Calculated Debye temperature and lattice parameter b for a set of crystals of space group P2/m that contain sulfur

The table lists the Debye temperature and lattice parameter b of 16 crystals of space group P2/m that contain sulfur, calculated at the MACE-MPA-0 level with MACE.

| crystal | elastic Debye temperature (K) | b (Å) |
|---|---|---|
| NaW2S4 | 272.65 | 3.225 |
| NaV2S4 | 306.24 | 3.328 |
| NaFe2S4 | 300.46 | 3.370 |
| FeNiS4 | 539.49 | 3.412 |
| PdPtS2 | 227.05 | 3.510 |
| KYSO | 384.92 | 3.782 |
| Zn4Te2SeS | 250.85 | 3.872 |
| Mg3Sn3Se2S4 | 258.20 | 3.973 |
| Ge2Sn4Se3S3 | 238.62 | 4.103 |
| Ge4Te2SeS | 274.98 | 4.107 |
| Cd2Sn4Se3S3 | 204.66 | 4.142 |
| Sn4Pb2Se3S3 | 204.14 | 4.265 |
| Pb4TeSeSO | 151.67 | 4.305 |
| Sn4Te2SeS | 199.12 | 4.388 |
| Pb4TeSeS2 | 180.85 | 4.393 |
| Pb8TeSe6S | 176.40 | 4.419 |

Among the crystals considered, Pb8TeSe6S has the largest lattice parameter b (4.419 Å), while NaW2S4 has the smallest (3.225 Å). With some exceptions, the crystals with a larger lattice parameter b show a lower Debye temperature. One departure from the trend concerns Ge4Te2SeS and PdPtS2: the lattice parameter b of Ge4Te2SeS is larger (4.107 Å versus 3.510 Å), yet its Debye temperature (274.98 K) is higher than that of PdPtS2 (227.05 K). A comparable exception arises for KYSO and NaW2S4. The larger lattice parameter b belongs to KYSO (3.782 Å, compared with 3.225 Å for NaW2S4), but the Debye temperature of KYSO, 384.92 K, is higher than that of NaW2S4, 272.65 K. NaFe2S4 and FeNiS4 are almost identical in lattice parameter b, with 3.370 Å and 3.412 Å, but differ markedly in Debye temperature: 300.46 K against 539.49 K.